# Table of density and mean nearest-neighbour distance for crystals of four elements

This table gives calculated density and mean nearest-neighbour distance for 11 crystals of four elements. The method is r2SCAN, and the calculations were done in VASP 6.6.1. The mean atomic mass is taken from the formula of each crystal. It is not a result of the calculations.

<table>
<tr><th>crystal</th><th>structure</th><th>density (g/cm³)</th><th>mean nearest-neighbour distance (Å)</th><th>mean atomic mass (u)</th></tr>
<tr><td>TiNbIr2O8</td><td>Cmmm</td><td>8.20</td><td>1.99</td><td>54.43</td></tr>
<tr><td>Hf2Ti3CN4</td><td>R-3m</td><td>8.96</td><td>2.18</td><td>56.86</td></tr>
<tr><td>MgSnSeC</td><td>Pmm2</td><td>4.68</td><td>2.27</td><td>58.50</td></tr>
<tr><td>Mg3SnTe2S2</td><td>P4/mmm</td><td>4.38</td><td>2.75</td><td>63.87</td></tr>
<tr><td>BaSn2PbO6</td><td>P4/mmm</td><td>8.12</td><td>2.22</td><td>67.79</td></tr>
<tr><td>Y4AsPSe3</td><td>P-6m2</td><td>4.68</td><td>2.82</td><td>77.60</td></tr>
<tr><td>Hf2TaNbN4</td><td>Pmm2</td><td>12.83</td><td>2.23</td><td>85.86</td></tr>
<tr><td>ZnCdSn2As4</td><td>I-4</td><td>5.54</td><td>2.54</td><td>89.36</td></tr>
<tr><td>GaIn2SbAs2</td><td>Imm2</td><td>5.53</td><td>2.56</td><td>95.16</td></tr>
<tr><td>Mg2HgPbSe4</td><td>P3m1</td><td>5.35</td><td>2.64</td><td>96.54</td></tr>
<tr><td>Zn3Cd3Te4Se2</td><td>Pm</td><td>5.61</td><td>2.61</td><td>100.14</td></tr>
</table>

As a rule here, the mean nearest-neighbour distance is smaller in crystals whose density is higher. Zn3Cd3Te4Se2 and MgSnSeC go against this. Although Zn3Cd3Te4Se2 has the higher density of the two (5.61 g/cm³ and 4.68 g/cm³), its mean nearest-neighbour distance of 2.61 Å is larger than the 2.27 Å of MgSnSeC. At one end of the mean nearest-neighbour distance column stands Y4AsPSe3 with 2.82 Å. At the other end stands TiNbIr2O8 with 1.99 Å.